For 10 films with (10-10) faces we computed the work function and density of states near the Fermi level at the r2SCAN level in VASP 6.6.1. The results are given in the following table. All calculations start from structures relaxed with PBEsol.

```
crystal            crystal structure    film  work function (eV)  DOS within 0.2 eV of the Fermi level (states/eV per atom)
Zr(10-10)                        hcp  11.0 Å                3.83                                                       1.27
AuPt(10-10)                     R-3m   5.7 Å                5.50                                                       0.95
NiBi(10-10)                NiAs type   7.1 Å                4.38                                                       0.90
ZrRuP(10-10)                   P-62m   5.6 Å                3.61                                                       0.73
Hf3CN2(10-10)                 P6_322   4.7 Å                3.90                                                       0.63
CoCuSn2(10-10)                 P-3m1  13.8 Å                4.30                                                       0.63
ZnNiTe2(10-10)                 P-3m1  14.6 Å                4.90                                                       0.57
AgAuPd2Sn2(10-10)              P-3m1   4.0 Å                4.48                                                       0.44
Cu(10-10)                        hcp   6.6 Å                4.64                                                       0.35
CsTaTe3(10-10)              P6_3/mmc   6.9 Å                3.81                                                       0.32
```

Looking at the work function, AuPt(10-10) comes out on top with 5.50 eV, and ZrRuP(10-10) comes last with 3.61 eV. We see no clear link between the density of states near the Fermi level and the work function for these crystals.